We consider 7 crystals that contain hafnium. Their maximum atomic spin moments were computed in the unnamed code at the r2SCAN level and are listed below. A prior relaxation with PBEsol provided the crystal structures. One column differs in kind. The mean atomic mass follows from the formula and is not a calculated result.

| crystal | structure | max. spin moment of an atom (μB) | mean atomic mass (u) |
|---|---|---|---|
| HfVSe4 | P2_1/c | 1.5 | 90.89 |
| Hf3VO8 | C2/m | 0.8 | 59.53 |
| HfVO4 | Pmc2_1 | 0.8 | 48.90 |
| Hf3VN4 | Cmmm | 1.7 | 80.31 |
| HfVO4 | P2_1 | 0.8 | 48.90 |
| Hf3Ti2Ga3 | P6_3/mcm | 0.6 | 105.05 |
| KEuHfNbO6 | F-43m | 6.8 | 55.84 |

Among these crystals, the maximum atomic spin moment of KEuHfNbO6 is largest, namely 6.8 μB. That of Hf3Ti2Ga3 is smallest, namely 0.6 μB. In this table, the maximum atomic spin moment and the mean atomic mass show no clear relation.